**Computed values: band gaps of crystals of two elements**

Below are the band gaps of 9 crystals of two elements. We calculated them with LDA+SOC, using Elk. The structures were relaxed beforehand with PBEsol. Bear in mind that the mean atomic mass is not a computed value. The formula fixes it.

| crystal | structure | mean atomic mass (u) | band gap (eV) |
|---|---|---|---|
| AlPt | CsCl type | 111.0 | 0.00 |
| CdTe | zinc blende | 120.0 | 0.21 |
| CdSe | zinc blende | 95.7 | 0.20 |
| ScN | zinc blende | 29.5 | 2.29 |
| LaAs | rock salt | 106.9 | 0.00 |
| LaIn3 | Cu3Au type | 120.8 | 0.00 |
| SrO | rock salt | 51.8 | 3.13 |
| ZrZn2 | cubic Laves | 74.0 | 0.00 |
| CdS | zinc blende | 72.2 | 0.84 |

Here one element is replaced down its group: CdS 0.84 eV, CdSe 0.20 eV, CdTe 0.21 eV. The band gap shows no steady rise or fall. Here mean atomic mass and band gap mostly move in opposite directions. A higher mean atomic mass usually comes with a smaller band gap. CdTe is an exception. Its mean atomic mass is higher than that of ZrZn2 (120.0 u against 74.0 u). Yet its band gap is larger: 0.21 eV against 0.00 eV.